Calculated with CHGNet 0.3.0 in the chgnet package, the density and lattice parameter c of 6 crystals of space group P-3m1 that contain fluorine are collected in the table below. The column for mean atomic mass is derived from the formula alone.

```
crystal,density (g/cm³),c (Å),mean atomic mass (u)
Ba2NF,5.4,6.9729,76.9
Cs2SnF6,4.4,5.3083,55.4
Tl2SnF6,6.3,5.0526,71.3
Rb2SnF6,4.0,5.0386,44.8
K2SnF6,3.4,4.8784,34.5
Li2MnF6,3.1,4.5136,20.3
```

Of all entries, Ba2NF has the largest lattice parameter c, at 6.9729 Å, and Li2MnF6 the smallest, at 4.5136 Å. In most cases, the crystals whose mean atomic mass is higher also have a larger lattice parameter c. Against the tendency, Tl2SnF6 has a higher mean atomic mass than Cs2SnF6 (71.3 u against 55.4 u) and still a lattice parameter c that is smaller, 5.0526 Å against 5.3083 Å. The series K2SnF6 4.8784 Å, Rb2SnF6 5.0386 Å, Cs2SnF6 5.3083 Å changes one element down a group, and each step raises the lattice parameter c.